Crystals of two elements and their density and volume per atom

Below are density and volume per atom of 10 crystals of two elements, calculated with RPBE+D3 using VASP 6.6.1. Unlike the other columns, the mean atomic mass needs no calculation beyond the formula.

| crystal | density (g/cm³) | volume per atom (Å³) | mean atomic mass (u) |
|---|---|---|---|
| LiH (CsCl type) | 0.9 | 7.37 | 4 |
| GaF (P4/mmm) | 3.9 | 19.05 | 44 |
| BeTe (zinc blende) | 5.1 | 22.44 | 68 |
| GaAs (zinc blende) | 5.1 | 23.40 | 72 |
| GaSb (zinc blende) | 5.4 | 29.60 | 96 |
| YbAl3 (Cu3Au type) | 5.6 | 18.79 | 63 |
| MoSe2 (P6_3/mmc) | 6.7 | 20.85 | 85 |
| MoTe2 (P6_3/mmc) | 7.5 | 25.79 | 117 |
| PbTe (rock salt) | 7.7 | 35.95 | 167 |
| Au2Pb (cubic Laves) | 14.5 | 22.91 | 200 |

Of all entries, PbTe has the largest volume per atom (35.95 Å³) and LiH the smallest (7.37 Å³). Crystals with a higher mean atomic mass mostly have a larger volume per atom as well.

Compare Au2Pb with GaSb. Au2Pb has the higher mean atomic mass, 200 u against 96 u, and still its volume per atom of 22.91 Å³ is smaller than the 29.60 Å³ of GaSb. For the 3 entries that contain tellurium, the mean volume per atom comes to 28.06 Å³, while the rest come to 20.28 Å³.